The table below lists the formation energy and band gap of 18 crystals of space group P1, calculated at the r2SCAN level with GPAW 26.7.0. The mean atomic mass requires no calculation, as it is fixed by the chemical formula.

| crystal | formation energy (eV/atom) | band gap (eV) | mean atomic mass (u) |
|---|---|---|---|
| Zn2SnPbSb2As2 | -0.100 | 0.000 | 106.25 |
| CdCu2GeTe4 | -0.177 | 0.000 | 102.82 |
| Cu2HgPbSeS3 | -0.306 | 0.000 | 88.75 |
| ZnCu2GeTeSe3 | -0.381 | 0.267 | 78.70 |
| In2CdSeS3 | -0.780 | 1.782 | 73.89 |
| AlIn3As2P2 | -0.458 | 1.130 | 72.90 |
| Zn2CdSe2S | -0.844 | 1.682 | 72.20 |
| Rb4B4Se9S3 | -0.720 | 2.002 | 59.60 |
| Rb4B4Se5S7 | -0.795 | 2.249 | 50.22 |
| ZrZn4SiGeSnN8 | -0.590 | 2.185 | 42.76 |
| ZnCd3Si2Ge2O12 | -1.824 | 2.772 | 39.80 |
| LuScSiGeO7 | -3.091 | 5.226 | 39.33 |
| HfTiV2O8 | -3.018 | 0.148 | 38.02 |
| Al4In2WO12 | -2.569 | 3.232 | 37.55 |
| HfSi2GeO8 | -2.723 | 4.533 | 36.27 |
| CaMgGe4O10 | -2.172 | 3.314 | 32.18 |
| MgZnSiGeN4 | -0.826 | 3.521 | 30.80 |
| Mg5ZnAl4N8 | -1.029 | 3.072 | 22.60 |

In general, a higher formation energy goes along with a higher mean atomic mass in this set. For Mg5ZnAl4N8 and LuScSiGeO7 the tendency does not hold. With -1.029 eV/atom, the formation energy of Mg5ZnAl4N8 is higher than the -3.091 eV/atom of LuScSiGeO7, yet its mean atomic mass, 22.60 u, is lower than 39.33 u. The formation energy ranges from -3.091 eV/atom for LuScSiGeO7 to -0.100 eV/atom for Zn2SnPbSb2As2.